Calculations with PBE+D3(BJ) in GPAW gave formation energy and volume per atom for 17 crystals that contain molybdenum. The results are listed below.

| crystal | formation energy (eV/atom) | volume per atom (Å³) |
|---|---|---|
| W3MoSe12 (P4) | -0.049 | 27.573 |
| HfMoTe4 (Pmn2_1) | -0.419 | 25.628 |
| ReMoTe4 (P-3m1) | -0.040 | 24.041 |
| TaMoAs2I2 (Cm) | -0.180 | 22.478 |
| Ta2ReMoTe4S4 (Pm) | -0.664 | 20.968 |
| PtMoTe2S2 (P3m1) | -0.266 | 20.309 |
| W3MoSe6S2 (P3m1) | -0.687 | 19.131 |
| HfMoS4 (Pm) | -1.140 | 18.782 |
| WMoSe2S2 (Pm) | -0.803 | 18.563 |
| TaMo3Se2S6 (P3m1) | -0.965 | 18.227 |
| Mo4Se3S5 (Pm) | -0.887 | 18.173 |
| Nb3MoS8 (R3m) | -1.140 | 18.045 |
| ReMo3Se3S5 (Pm) | -0.738 | 17.864 |
| Ti2ReMoS8 (P3m1) | -0.993 | 17.682 |
| Ti2VMoS8 (P3m1) | -1.126 | 17.572 |
| TiMo3S8 (P-6m2) | -1.073 | 17.469 |
| TiVWMoS8 (Pmm2) | -1.022 | 17.280 |

W3MoSe12 has the largest volume per atom in the table, 27.573 Å³. The smallest volume per atom belongs to TiVWMoS8, with 17.280 Å³. Where the formation energy is higher, the volume per atom is mostly larger too. ReMo3Se3S5 and HfMoS4 break the trend. The formation energy is higher for ReMo3Se3S5 (-0.738 eV/atom) than for HfMoS4 (-1.140 eV/atom). The volume per atom is smaller for ReMo3Se3S5 (17.864 Å³) than for HfMoS4 (18.782 Å³). TiVWMoS8 and Nb3MoS8 likewise do not follow the tendency. For TiVWMoS8, the formation energy is -1.022 eV/atom. For Nb3MoS8, it is -1.140 eV/atom. The volume per atom is 17.280 Å³ for TiVWMoS8 and 18.045 Å³ for Nb3MoS8. So TiVWMoS8 has the higher formation energy, but its volume per atom is smaller. The crystals that contain sulfur number 13. Their volume per atom is 18.467 Å³ on average, against 24.930 Å³ for the others.